Calculated density of states near the Fermi level and work function, films that contain tungsten

This table holds density of states near the Fermi level and work function of 10 films that contain tungsten. None of it is measured. I calculated everything with r2SCAN+SOC in the unnamed plane-wave code. Before computing the values, I relaxed the structures with r2SCAN.

```
crystal,crystal structure,film,DOS within 0.2 eV of the Fermi level (states/eV per atom),work function (eV)
ThWB4(010),Cmmm,14.4 Å,0.32,3.10
Nb5W2(100),I4/mmm,4.8 Å,0.80,3.56
Ta3WMo2(101),P4/mmm,6.1 Å,0.80,3.86
V4W3(001),I4/mmm,10.6 Å,1.09,4.20
W2MoSi5Ge(010),Cm,9.1 Å,0.46,4.29
NbW8(100),I4/mmm,19.0 Å,0.54,4.38
WMo(100),C2/m,4.4 Å,0.96,4.53
W2MoSi6(100),C2/m,7.8 Å,0.48,4.58
VW3(010),Cmmm,11.1 Å,0.70,4.89
WSiGe(100),I4mm,8.1 Å,0.52,4.97
```

Of all entries, WSiGe(100) has the largest work function (4.97 eV) and ThWB4(010) the smallest (3.10 eV). Sorting by density of states near the Fermi level gives no clear order in the work function. Averaged over the 3 crystals that contain silicon, the work function is 4.61 eV. For the others it is 4.07 eV.